Here are the density, volume per atom and band gap I calculated for 9 crystals that contain germanium, using LDA as implemented in VASP 6.6.1. Unlike the other columns, the mean atomic mass was not calculated but simply taken from the formula.

| crystal | structure | density (g/cm³) | volume per atom (Å³) | mean atomic mass (u) | band gap (eV) |
|---|---|---|---|---|---|
| GeSn2 | fluorite | 6.57 | 26.1 | 103 | 0.00 |
| Ge2Sn | antifluorite | 6.04 | 24.2 | 88 | 0.00 |
| GeSe | rock salt | 5.99 | 21.0 | 76 | 0.35 |
| GaGeTe | R-3m | 5.64 | 26.5 | 90 | 0.02 |
| Si3Ge5 | Cmm2 | 4.40 | 21.1 | 56 | 0.29 |
| RbGe | wurtzite | 4.36 | 30.1 | 79 | 0.00 |
| SiGe | P4_122 | 4.01 | 20.9 | 50 | 0.33 |
| GeH | P-3m1 | 3.78 | 16.2 | 37 | 0.89 |
| Si7Ge | P-43m | 2.80 | 20.0 | 34 | 0.26 |

The density ranges from 2.80 g/cm³ for Si7Ge up to 6.57 g/cm³ for GeSn2. The density and the mean atomic mass broadly go together here, so that a higher density usually comes with a higher mean atomic mass. Ge2Sn and GaGeTe go against the trend. With a density of 6.04 g/cm³, Ge2Sn lies above GaGeTe at 5.64 g/cm³, while its mean atomic mass is lower, at 88 u against 90 u. Density is the mean atomic mass divided by the volume per atom, so the heavier atoms of GaGeTe are outweighed by the room they take up, 26.5 Å³ per atom against 24.2 Å³ for Ge2Sn. That is why GaGeTe ends up the less dense of the two. The 3 crystals that contain silicon have a mean density of 3.74 g/cm³, while the others average 5.40 g/cm³.